Ionisation energy and electron affinity for a set of films that contain copper

The table lists the ionisation energy and electron affinity of 8 films that contain copper, calculated with r2SCAN+D3(BJ)-ATM in the unnamed code.

| crystal | crystal structure | film | ionisation energy (eV) | electron affinity (eV) |
|---|---|---|---|---|
| SrCu2S2(100) | I4/mmm | 11.2 Å | 3.846 | 3.3 |
| Sr2ZnCu2S2O2(100) | I4/mmm | 7.9 Å | 4.183 | 3.0 |
| CuScO2(11-20) | R-3m | 9.6 Å | 4.257 | 1.7 |
| ScIn2Cu3O6(010) | C2/m | 9.8 Å | 4.344 | 3.5 |
| GaCuO2(10-10) | P6_3/mmc | 12.7 Å | 5.021 | 4.0 |
| CuBSe2(110) | I-42d | 9.3 Å | 5.257 | 3.9 |
| Cu2GeS3(010) | Cc | 5.7 Å | 5.319 | 5.3 |
| AlCuSe2(110) | I-42d | 8.0 Å | 5.469 | 3.8 |

With 5.3 eV, Cu2GeS3(010) has the largest electron affinity in the table, while CuScO2(11-20) has the smallest, 1.7 eV. Crystals with a larger electron affinity mostly also have a higher ionisation energy.

SrCu2S2(100) has a larger electron affinity than CuScO2(11-20) (3.3 eV against 1.7 eV), but its ionisation energy is lower (3.846 eV against 4.257 eV). The 4 crystals that contain oxygen have a mean electron affinity of 3.0 eV. For the others, the mean is 4.1 eV.